**Formation energy and lattice parameter a in crystals of space group P3m1, computed values**

For 10 crystals of space group P3m1, formation energy and lattice parameter a were computed using PBE+D3(BJ) in CP2K 2026.2, and the results are collected below. The mean atomic mass is not a calculated result. It follows directly from the formula.

\begin{tabular}{lrrr}
\hline
crystal & formation energy (eV/atom) & a (Å) & mean atomic mass (u) \\
\hline
Bi5SbS6 & -0.364 & 4.10 & 113 \\
In4Sb3As & -0.050 & 4.55 & 112 \\
ZnCdTe2 & -0.355 & 4.45 & 108 \\
GaInSb2 & -0.047 & 4.48 & 107 \\
GaIn2As3 & -0.199 & 4.23 & 87 \\
Al2BiAs & -0.056 & 4.24 & 84 \\
In2AsP & -0.196 & 4.26 & 84 \\
ZnSnAs2 & -0.079 & 4.16 & 83 \\
Ge2SeS3 & -0.289 & 3.47 & 53 \\
Al2GaAsP2 & -0.497 & 3.91 & 43 \\
\hline
\end{tabular}

Between Al2GaAsP2 (−0.497 eV/atom) and GaInSb2 (−0.047 eV/atom) lies the whole spread of formation energy in this table. Broadly, where the formation energy is higher, the lattice parameter a is larger too. Not every pair fits. ZnSnAs2 has −0.079 eV/atom for the formation energy and ZnCdTe2 has −0.355 eV/atom, but the lattice parameter a of ZnSnAs2 (4.16 Å) is smaller than that of ZnCdTe2 (4.45 Å). Averaged over the 4 crystals that contain indium, the formation energy is −0.123 eV/atom, against −0.273 eV/atom for the rest.